The table below gives the formation energy and maximum atomic spin moment of 14 crystals that contain strontium, calculated with PBE in VASP. The mean atomic mass follows from the formula of each crystal and was not calculated.

```
crystal	structure	formation energy (eV/atom)	max. spin moment of an atom (μB)	mean atomic mass (u)
SrV2	P4_332	1.081	0.40	63.17
Sr5Co2Rh12C10	Fmmm	0.150	0.00	65.90
Sr5Mn14B6C4	Fmmm	0.067	2.14	45.52
SrCdNi	Pnma	-0.128	0.00	86.24
KSr2Ni8Sn3	Pnnm	-0.141	0.00	74.29
Sr3Al4Co4	I-43m	-0.154	0.24	55.14
SrCoSn	Pnma	-0.168	0.38	88.42
Sr5Ni14B10	Fmmm	-0.181	0.00	47.17
SrTi2Si2	P-3m1	-0.204	0.70	47.90
Sr2Ni2Sn	C2/c	-0.276	0.00	82.27
SrCo3Ni6As5	P6_3/mmc	-0.397	0.00	66.08
SrZrFe2O6	R32	-2.123	3.71	38.65
Sr2ZrRuO6	Pmm2	-2.518	1.50	46.35
Sr2CrO4	I4/mmm	-2.537	1.85	41.60
```

As a rule, the crystals with a larger maximum atomic spin moment have a lower mean atomic mass, though the rule is not strict. A counterexample is SrCoSn, which has a larger maximum atomic spin moment than Sr5Co2Rh12C10 (0.38 μB against 0.00 μB) and still a mean atomic mass that is higher (88.42 u against 65.90 u). If we split the table, the 3 crystals that contain oxygen average 2.35 μB in maximum atomic spin moment, and the rest average 0.35 μB. It is worth remembering that these calculations do not settle whether the crystals can be made. Several of them may exist only on paper.